For 9 crystals of two elements, the net spin moments per atom given in the table were obtained from LDA (VWN) calculations performed with FLEUR MaX-R8.1. Prior to these calculations, all structures were relaxed with PBEsol. The mean atomic mass given in the table follows from the composition alone and does not depend on the calculations.

```
crystal    structure  mean atomic mass (u)  net moment per atom (μB)
TbH2        fluorite                  53.6                       2.0
AlFe2    cubic Laves                  46.2                       0.9
FeAs       NiAs type                  65.4                       0.4
TiP          WC type                  39.4                       0.2
MnZn13          C2/m                  64.6                       0.1
TaCo2    cubic Laves                  99.6                       0.0
TaCo       CsCl type                 119.9                       0.0
MnHg       CsCl type                 127.8                       0.0
NbCo       CsCl type                  75.9                       0.0
```

In general, a higher mean atomic mass goes along with a smaller net spin moment per atom in this set. Not all pairs follow the trend. For TbH2, the mean atomic mass is higher than for TiP (53.6 u against 39.4 u), while the net spin moment per atom of TbH2 (2.0 μB) is larger than that of TiP (0.2 μB). The 3 crystals that contain cobalt have a mean net spin moment per atom of 0.0 μB, while the remaining ones average 0.6 μB.